Results for hafnium-doped crystals: distance to the site's neighbours and density of states near the Fermi level

The table gives distance to the site's neighbours and density of states near the Fermi level for 8 hafnium-doped crystals, calculated with r2SCAN in VASP 6.6.1.

```
crystal    crystal structure                      defect  mean distance to neighbours (Å)  DOS within 0.4 eV of the Fermi level (states/eV per atom)
W3MoSi7Ge               Amm2  Hf-doped, cell of 24 atoms                           2.6718                                                      0.185
Zr3NbC4                 R-3m  Hf-doped, cell of 32 atoms                           2.3070                                                      0.198
Al5CuWMo              P4/mmm  Hf-doped, cell of 32 atoms                           2.7539                                                      0.252
ZrTiCN                   R3m  Hf-doped, cell of 28 atoms                           2.2577                                                      0.285
TaNbC2                P4/mmm  Hf-doped, cell of 32 atoms                           2.2509                                                      0.317
Sc2C               CdI2 type  Hf-doped, cell of 27 atoms                           2.2037                                                      0.750
TiCo6W                P4/mmm  Hf-doped, cell of 32 atoms                           2.5690                                                      0.832
Ir                       fcc  Hf-doped, cell of 27 atoms                           2.7277                                                      0.870
```

In this set, the distance to the site's neighbours does not follow the density of states near the Fermi level in any clear way. The distance to the site's neighbours ranges from 2.2037 Å for Hf-doped Sc2C to 2.7539 Å for Hf-doped Al5CuWMo.